Mean nearest-neighbour distance and density of states near the Fermi level of crystals of space group P6/mmm

Here we give the mean nearest-neighbour distance and density of states near the Fermi level for 12 crystals of space group P6/mmm. These are calculated values, obtained with r2SCAN in VASP.

<table>
<tr><th>crystal</th><th>mean nearest-neighbour distance (Å)</th><th>DOS within 0.2 eV of the Fermi level (states/eV per atom)</th></tr>
<tr><td>LiC6</td><td>1.56</td><td>0.2</td></tr>
<tr><td>NaPt3C</td><td>2.24</td><td>0.2</td></tr>
<tr><td>TiNbB4</td><td>1.98</td><td>0.2</td></tr>
<tr><td>LuB2</td><td>2.12</td><td>0.3</td></tr>
<tr><td>AlP2</td><td>2.51</td><td>0.4</td></tr>
<tr><td>LaGa2</td><td>2.77</td><td>0.5</td></tr>
<tr><td>SrCu5</td><td>2.58</td><td>0.5</td></tr>
<tr><td>TlBi2</td><td>3.34</td><td>0.5</td></tr>
<tr><td>InBi2</td><td>3.31</td><td>0.5</td></tr>
<tr><td>LaCu5</td><td>2.60</td><td>0.7</td></tr>
<tr><td>BaLi2</td><td>3.38</td><td>0.7</td></tr>
<tr><td>Ta</td><td>2.71</td><td>1.0</td></tr>
</table>

Of all the crystals in the table, BaLi2 has the largest mean nearest-neighbour distance (3.38 Å) and LiC6 has the smallest mean nearest-neighbour distance (1.56 Å). In this set, a larger mean nearest-neighbour distance generally comes with a higher density of states near the Fermi level, although the relation is not strict. TlBi2 goes against the trend when set beside LaCu5. Its mean nearest-neighbour distance is larger, 3.34 Å against 2.60 Å, while its density of states near the Fermi level is lower, 0.5 states/eV per atom against 0.7 states/eV per atom. The same kind of exception appears for InBi2 and Ta. With 3.31 Å, InBi2 has a larger mean nearest-neighbour distance than Ta, which has 2.71 Å. Even so, the density of states near the Fermi level of InBi2 (0.5 states/eV per atom) is lower than that of Ta (1.0 states/eV per atom).